# Calculated values of mean nearest-neighbour distance and formation energy across crystals that contain nickel

This table collects the calculated mean nearest-neighbour distance and formation energy of 9 crystals that contain nickel. SIESTA 5.4.2 serves for all calculations, which use PBE.

```
crystal             mean nearest-neighbour distance (Å)  formation energy (eV/atom)
CoNi4Pt3Si8 (Pm)                                 2.3334                      -0.548
CoNi6PdSi4Ge4 (Cm)                               2.3421                      -0.360
Ni3IrSi8 (Cmmm)                                  2.3766                      -0.380
ZrHfNi2Si4 (Pm)                                  2.4716                      -0.603
Co9Ni2Pt (P4/mmm)                                2.4877                      -0.010
NiRuGe2 (P4/mmm)                                 2.6016                      -0.058
CsFeNiAs2 (I-4m2)                                2.6074                      -0.324
In2NiAu4Sn (Pmm2)                                2.7940                       0.013
NiBi4 (P4/nbm)                                   2.9006                       0.128
```

A larger mean nearest-neighbour distance mostly goes with a higher formation energy in this set. One exception is ZrHfNi2Si4: its mean nearest-neighbour distance is larger than that of CoNi6PdSi4Ge4 (2.4716 Å against 2.3421 Å), yet its formation energy is lower (-0.603 eV/atom against -0.360 eV/atom). The mean nearest-neighbour distance ranges from 2.3334 Å for CoNi4Pt3Si8 to 2.9006 Å for NiBi4. ZrHfNi2Si4 and Co9Ni2Pt show that a similar mean nearest-neighbour distance (2.4716 Å, 2.4877 Å) does not imply a similar formation energy (-0.603 eV/atom, -0.010 eV/atom).